**Transverse speed of sound, elastic constant C11 and shear modulus of crystals of space group I4/mmm that contain germanium**

We collect here the transverse speed of sound, elastic constant C11 and shear modulus of 11 crystals of space group I4/mmm that contain germanium. Each value was computed with PET-OMAD-S using UPET 0.3.1.

| crystal | transverse speed of sound (km/s) | C11 (GPa) | shear modulus (GPa) |
|---|---|---|---|
| W3Ge4 | 3.1 | 314 | 130.3 |
| NbGe2 | 3.4 | 206 | 94.7 |
| W2Ge3 | 2.5 | 306 | 81.6 |
| Pt2Ge | 1.8 | 255 | 53.4 |
| CaRh2Ge2 | 2.7 | 177 | 52.6 |
| CaRu2Ge2 | 2.7 | 184 | 51.3 |
| Ge3Te2S | 2.4 | 94 | 34.0 |
| SrAg2Ge2 | 2.1 | 115 | 33.0 |
| CaPd2Ge2 | 2.0 | 139 | 29.1 |
| Ge | 2.4 | 87 | 28.5 |
| SrCd2Ge2 | 1.6 | 83 | 17.4 |

In most cases, a higher shear modulus goes with a higher elastic constant C11. The trend does not hold for Ge3Te2S relative to CaPd2Ge2. The shear modulus is higher for Ge3Te2S (34.0 GPa) than for CaPd2Ge2 (29.1 GPa). The elastic constant C11 of Ge3Te2S (94 GPa) is nonetheless lower than that of CaPd2Ge2 (139 GPa). Across the table, the elastic constant C11 is highest for W3Ge4 and lowest for SrCd2Ge2. The two values are 314 GPa and 83 GPa.